Distance to the site's neighbours, maximum gap near the Fermi level and change in volume per atom of point defects in crystals that contain silicon

For 6 point defects in crystals that contain silicon, the table gives the distance to the site's neighbours, maximum gap near the Fermi level and change in volume per atom, as calculated with GFN1-xTB in tblite.

| crystal | crystal structure | defect | mean distance to neighbours (Å) | max. gap near the Fermi level (eV) | change in volume (%) |
|---|---|---|---|---|---|
| Si7SnC8 | Pm | 6.25% N | 1.950 | 2.12 | -0.51 |
| SiC | I-4m2 | 3.7% B, +1% biaxial strain in the (001) plane | 1.778 | 1.86 | -0.88 |
| Si4SnC5 | R3m | Sb-doped, cell of 70 atoms | 2.135 | 1.74 | 0.47 |
| Si5SnC6 | R3 | 5% Sb | 2.239 | 1.26 | 1.40 |
| SiGe3C4 | Cm | 25% Sb | 2.217 | 1.02 | 2.26 |
| SiGe | wurtzite | Bi-doped, cell of 48 atoms | 2.682 | 0.40 | 0.94 |

Distance to the site's neighbours and change in volume per atom mostly rise together: a larger distance to the site's neighbours usually means a larger change in volume per atom. An exception: the distance to the site's neighbours of Bi-doped SiGe is larger than that of SiGe3C4 with 25% Sb (2.682 Å against 2.217 Å), but its change in volume per atom is smaller (0.94 % against 2.26 %). Of all entries, SiGe3C4 with 25% Sb has the largest change in volume per atom and SiC with 3.7% B the smallest: 2.26 % and -0.88 %.